### Net spin moment per atom and band gap of crystals that contain oxygen

The table lists the net spin moment per atom and band gap of 7 crystals that contain oxygen, calculated with r2SCAN+D3(BJ) in GPAW. The column of mean atomic masses follows from the formulas and requires no calculation of the crystals.

| crystal | structure | mean atomic mass (u) | net moment per atom (μB) | band gap (eV) |
|---|---|---|---|---|
| MnH4SCl2O | C2 | 19.77 | 0.556 | 2.86 |
| MnH4Cl2O2 | C2/m | 17.99 | 0.556 | 2.85 |
| MnC2O6 | P2_1/c | 19.44 | 0.333 | 2.19 |
| CuSnH12N2O6 | P-1 | 14.47 | 0.045 | 1.70 |
| CuGeH12N2O6 | P-1 | 12.38 | 0.045 | 1.63 |
| VClO | Pmmn | 34.13 | 0.667 | 0.17 |
| Cd2FeClO3 | P4/nmm | 52.02 | 0.681 | 0.00 |

A mean net spin moment per atom of 0.615 μB is found for the 4 crystals that contain chlorine, and one of 0.141 μB for the rest. Crystals with a higher mean atomic mass tend to have a larger net spin moment per atom, although not without exception. Compared with MnH4Cl2O2, MnC2O6 has a higher mean atomic mass (19.44 u against 17.99 u) and nevertheless a smaller net spin moment per atom (0.333 μB against 0.556 μB).